### Calculated volume per atom, basal-plane product of resistivity and mean free path and formation energy of crystals of space group P-6m2

The table lists the volume per atom, basal-plane product of resistivity and mean free path and formation energy of 17 crystals of space group P-6m2. The values were calculated with r2SCAN in the unnamed plane-wave code.

```
crystal  volume per atom (Å³)  basal-plane product of resistivity and mean free path (×10⁻¹⁶ Ω m²)  formation energy (eV/atom)
In2AuSn                  24.7                                                                9.781                     -0.0102
LaAlSi                   23.1                                                               40.995                     -0.7362
Cu2SnSb                  19.0                                                                9.544                      0.0122
InCu2Sb                  18.7                                                               10.659                     -0.0416
Cu2AgSn                  17.7                                                                8.068                      0.2136
W2P3                     15.7                                                               20.300                     -0.4099
Mo2P3                    15.6                                                               23.478                     -0.6095
Pd3Pt                    15.1                                                                4.045                      0.0251
TiTaCu2                  14.8                                                                9.764                      0.2318
TiNbCu2                  14.7                                                                8.725                      0.2092
Ru3Mo                    14.0                                                                5.245                      0.0549
PtRu5                    13.8                                                                4.812                      0.0076
NiRu5                    13.1                                                                4.978                      0.0612
W2SiC                    12.5                                                               20.488                      0.0227
Ti2CN                    11.5                                                               21.572                     -1.3658
WMoC2                    10.4                                                               19.656                     -0.2236
Nb2VCN2                  10.3                                                               10.710                     -0.9220
```

- The table shows a tendency. The larger the basal-plane product of resistivity and mean free path, the lower the formation energy, in most cases.
- Compare TiTaCu2 and PtRu5. The basal-plane product of resistivity and mean free path is 9.764 ×10⁻¹⁶ Ω m² for TiTaCu2 and 4.812 ×10⁻¹⁶ Ω m² for PtRu5. The formation energy is 0.2318 eV/atom for TiTaCu2 and 0.0076 eV/atom for PtRu5. So TiTaCu2 has the larger basal-plane product of resistivity and mean free path but the higher formation energy.
- Cu2AgSn and Pd3Pt likewise depart from the pattern. Although Cu2AgSn has a larger basal-plane product of resistivity and mean free path (8.068 ×10⁻¹⁶ Ω m² versus 4.045 ×10⁻¹⁶ Ω m²), its formation energy is higher (0.2136 eV/atom versus 0.0251 eV/atom).
- LaAlSi has the largest basal-plane product of resistivity and mean free path in the table (40.995 ×10⁻¹⁶ Ω m²). The smallest belongs to Pd3Pt (4.045 ×10⁻¹⁶ Ω m²).